All values in the table were calculated with r2SCAN using the unnamed code. They cover the minimum optical phonon frequency, density, formation energy and density of states near the Fermi level of 12 crystals of space group P-6m2.

```
crystal	min. optical phonon at Γ (cm⁻¹)	density (g/cm³)	formation energy (eV/atom)	DOS within 0.2 eV of the Fermi level (states/eV per atom)
TiAgPt2	48	14.27	-0.4519	0.75
InAu2Sb	52	11.44	-0.1683	0.32
BaPtSb	55	8.43	-1.0928	0.62
SrPtSb	75	8.30	-1.0846	0.47
VRuGe	82	8.91	-0.2375	0.69
InCu2Sb	106	8.09	-0.0416	0.29
NbCo6Mo	137	9.87	0.0615	0.91
TiTaSi2	138	7.71	-0.3615	0.39
ZrNbN2	157	7.80	-1.5703	0.38
Mo2AlC	182	7.33	-0.1120	0.57
ZrTiN2	205	6.43	-1.7994	0.28
ZrVC2	270	5.30	-0.4674	0.35
```

Crystals with a higher minimum optical phonon frequency tend to have a lower density. Compare NbCo6Mo and SrPtSb: minimum optical phonon frequency 137 cm⁻¹ and 75 cm⁻¹, density 9.87 g/cm³ and 8.30 g/cm³. Despite the higher minimum optical phonon frequency, NbCo6Mo has the higher density. The minimum optical phonon frequency ranges from 48 cm⁻¹ for TiAgPt2 to 270 cm⁻¹ for ZrVC2. Averaged over the 3 crystals that contain zirconium, the minimum optical phonon frequency is 211 cm⁻¹, against 97 cm⁻¹ for the rest.